# Crystals of space group P-62m and their formation energy and net spin moment per atom

This table covers 7 crystals of space group P-62m. For each, it gives the formation energy and net spin moment per atom. We calculated them with PBE in VASP.

| crystal | formation energy (eV/atom) | net moment per atom (μB) |
|---|---|---|
| La3Zn12Ni2Cu | −0.256 | 0.000 |
| LaIn2Ni3 | −0.321 | 0.001 |
| LaMg4Co | −0.028 | 0.024 |
| FeCuP | −0.070 | 0.631 |
| LuAl2Fe3 | −0.285 | 0.777 |
| FeAuP | 0.284 | 0.869 |
| FeAgP | 0.351 | 0.890 |

The smallest net spin moment per atom belongs to La3Zn12Ni2Cu (0.000 μB). The largest belongs to FeAgP (0.890 μB). The net spin moment per atom and the formation energy tend to rise together. A larger net spin moment per atom usually goes with a higher formation energy.

LuAl2Fe3 and LaMg4Co go against this trend. LuAl2Fe3 has the larger net spin moment per atom of the two, 0.777 μB against 0.024 μB. Yet its formation energy is lower: −0.285 eV/atom against −0.028 eV/atom. The mean net spin moment per atom is 0.792 μB for the 4 crystals that contain iron. It is 0.008 μB for the remaining ones. Along FeCuP 0.631 μB, FeAgP 0.890 μB, FeAuP 0.869 μB, only one element is replaced, each time by the next one down its group. The net spin moment per atom changes direction along the way.